# Debye temperature and birefringence of crystals that contain oxygen

This table covers 7 crystals that contain oxygen. Listed are Debye temperature and birefringence, calculated at the r2SCAN level with the unnamed code.

| crystal | structure | elastic Debye temperature (K) | birefringence, extraordinary less ordinary index |
|---|---|---|---|
| Ga2O3 | R-3c | 627.0 | -0.029 |
| MgTiO3 | R-3 | 754.3 | -0.272 |
| BaO | NiAs type | 266.6 | 0.046 |
| TiO2 | Fd-3m | 370.6 | 0.000 |
| SrO | NiAs type | 399.8 | 0.035 |
| CdTiO3 | R3c | 492.1 | -0.161 |
| LiNbO3 | R3c | 572.2 | -0.058 |

At the top of the birefringence range is BaO with 0.046. At the bottom is MgTiO3 with -0.272. Debye temperature and birefringence tend to move in opposite directions: where Debye temperature is higher, birefringence is usually lower. Compare Ga2O3 and CdTiO3: Ga2O3 has the higher Debye temperature (627.0 K, 492.1 K), yet its birefringence of -0.029 is higher than that of CdTiO3, -0.161. Averaged over the 3 crystals that contain titanium, birefringence is -0.144. Over the other crystals it is -0.002.